Formation energy and minimum direct gap across crystals of three elements

What this table holds is the formation energy and minimum direct gap of 7 crystals of three elements. None of it is measured: every value comes from PBE calculations run in SIESTA.

| crystal | structure | formation energy (eV/atom) | minimum direct gap (eV) |
|---|---|---|---|
| CdCO | I2_12_12_1 | 0.268 | 0.167 |
| Ga3InN4 | C2/m | -0.053 | 0.926 |
| SrSnO3 | P4/mbm | -2.203 | 1.486 |
| HfSnO4 | Pmn2_1 | -2.489 | 1.872 |
| ScBiO3 | R3m | -2.431 | 3.412 |
| Y3ScO6 | Cmc2_1 | -3.609 | 3.831 |
| AlHO2 | Pnma | -2.333 | 5.750 |

AlHO2 comes out with the largest minimum direct gap in the table, 5.750 eV, while CdCO has the smallest, 0.167 eV. On the whole, the larger the minimum direct gap, the lower the formation energy, as a rule rather than without fail. Compare AlHO2 with HfSnO4. The minimum direct gap is larger for AlHO2 (5.750 eV against 1.872 eV), but the formation energy of AlHO2 is higher (-2.333 eV/atom against -2.489 eV/atom).